The table lists the net spin moment per atom and mean nearest-neighbour distance of 9 crystals of two elements, calculated with PBEsol in Quantum ESPRESSO.

| crystal | net moment per atom (μB) | mean nearest-neighbour distance (Å) |
|---|---|---|
| FeCo5 (P2/m) | 1.780 | 2.4461 |
| Mn2O3 (Cmcm) | 1.511 | 1.8967 |
| CoPt (WC type) | 1.116 | 2.6108 |
| HfFe2 (cubic Laves) | 1.051 | 2.5760 |
| NbFe (CsCl type) | 0.464 | 2.6239 |
| TiCu (CsCl type) | 0.422 | 2.6290 |
| MnNi (Amm2) | 0.000 | 2.4612 |
| Mn3O4 (Fdd2) | 0.000 | 1.9092 |
| NiF2 (rutile) | 0.000 | 1.9812 |

The net spin moment per atom shows no obvious dependence on the mean nearest-neighbour distance across the table.